### Calculated outward shift of the neighbours and maximum gap near the Fermi level for point defects in crystals that contain phosphorus

Below are outward shift of the neighbours and maximum gap near the Fermi level of 11 point defects in crystals that contain phosphorus. All values come from PBE calculations in VASP 6.6.1.

| crystal | crystal structure | defect | mean outward shift of neighbours (Å) | max. gap near the Fermi level (eV) |
|---|---|---|---|---|
| Y3ZnTlP4 | P-43m | Zn vacancy, cell of 35 atoms | 0.214 | 0.90 |
| BP | wurtzite | P-on-B antisite, cell of 36 atoms | 0.207 | 0.78 |
| Ga4AsP3 | P-4m2 | Ga-on-P antisite (site 2 of 2), cell of 32 atoms | 0.088 | 0.52 |
| AlGa4P5 | Imm2 | Al-on-P antisite (next to 4 Ga), cell of 30 atoms | 0.086 | 0.88 |
| Ga6AsP5 | Pmm2 | As-on-P antisite (site 3 of 3), cell of 24 atoms | 0.064 | 1.24 |
| LiPS3 | C2/m | P-on-Li antisite, cell of 30 atoms | 0.025 | 0.90 |
| Ga2AsP | R3m | Ga-on-As antisite, cell of 28 atoms | -0.012 | 0.30 |
| GaIn3P4 | P-4m2 | Ga vacancy, +1.6% biaxial strain in the (001) plane, cell of 31 atoms | -0.027 | 0.53 |
| GaIn3As3P | Pm | As vacancy (site 2 of 3), cell of 31 atoms | -0.035 | 0.61 |
| Al2GaIn2P5 | Cm | P vacancy (next to 2 Al and 2 Ga), cell of 29 atoms | -0.113 | 0.56 |
| GaAlP2 | R3m | P vacancy (next to 1 Al and 3 Ga), cell of 27 atoms | -0.181 | 1.18 |

There is no evident relation between the outward shift of the neighbours and the maximum gap near the Fermi level among the crystals listed. The Zn vacancy in Y3ZnTlP4 has the largest outward shift of the neighbours in the table, 0.214 Å. The smallest outward shift of the neighbours, -0.181 Å, belongs to the P vacancy in GaAlP2.